# Results for crystals that contain potassium: mean nearest-neighbour distance and minimum optical phonon frequency

The table lists the mean nearest-neighbour distance and minimum optical phonon frequency of 9 crystals that contain potassium, calculated with PBEsol in VASP.

| crystal | mean nearest-neighbour distance (Å) | min. optical phonon at Γ (cm⁻¹) |
|---|---|---|
| KBi2 (cubic Laves) | 3.5336 | 38.51 |
| K5ICl4 (R-3m) | 3.1747 | 38.62 |
| KAlSi (half-Heusler) | 2.8855 | 225.76 |
| KSe (P-62m) | 2.8591 | 42.49 |
| K2Cu2TeSe (P4mm) | 2.8232 | -25.37 |
| KMnAuS2 (I-4m2) | 2.6898 | 19.52 |
| KSbO3 (R-3) | 2.1250 | 130.52 |
| KSrGeO3F (P-6m2) | 2.0274 | -151.23 |
| KLi2AsO4 (I-42m) | 1.9154 | 155.52 |

Sorting by minimum optical phonon frequency gives no clear order in mean nearest-neighbour distance. Of all entries, KAlSi has the highest minimum optical phonon frequency, 225.76 cm⁻¹, and KSrGeO3F the lowest, -151.23 cm⁻¹. Negative values in the phonon table denote imaginary frequencies. An imaginary frequency means the structure is not stable in this form.